Calculated values of the density of states near the Fermi level and maximum atomic spin moment are given below for 8 point defects in crystals that contain selenium. They were obtained with r2SCAN, using the unnamed code. The geometries had been obtained in advance by relaxation with PBEsol.

| crystal | crystal structure | defect | DOS within 0.4 eV of the Fermi level (states/eV per atom) | max. spin moment of an atom (μB) |
|---|---|---|---|---|
| Nb4VSe8 | P6_3/mmc | Se vacancy (3-fold site), cell of 25 atoms | 0.33 | 1.85 |
| CoSe | NiAs type | Sb-doped, cell of 36 atoms | 0.45 | 1.49 |
| MnSe2 | Pa-3 | H interstitial, cell of 25 atoms | 0.52 | 3.19 |
| V3As2Se3 | P-62m | Te-doped, cell of 24 atoms | 0.48 | 1.46 |
| FeCuSe2 | P-42m | Fe-on-Cu antisite (10-fold site), cell of 32 atoms | 0.13 | 3.24 |
| TiNiBi2Se6 | R3 | Ti-on-Bi antisite (site 2 of 2), cell of 30 atoms | 0.24 | 1.32 |
| VSe2 | – | Sb-doped, sheet, cell of 36 atoms | 0.37 | 1.30 |
| Mn2SeS | C2/m | Br-doped, +3.6% biaxial strain in the (11-20) plane, cell of 36 atoms | 0.27 | 4.30 |

The values of the density of states near the Fermi level extend from 0.13 states/eV per atom, obtained for the Fe-on-Cu antisite in FeCuSe2, up to 0.52 states/eV per atom, obtained for the H interstitial in MnSe2. Within this set of crystals, the maximum atomic spin moment shows no evident dependence on the density of states near the Fermi level.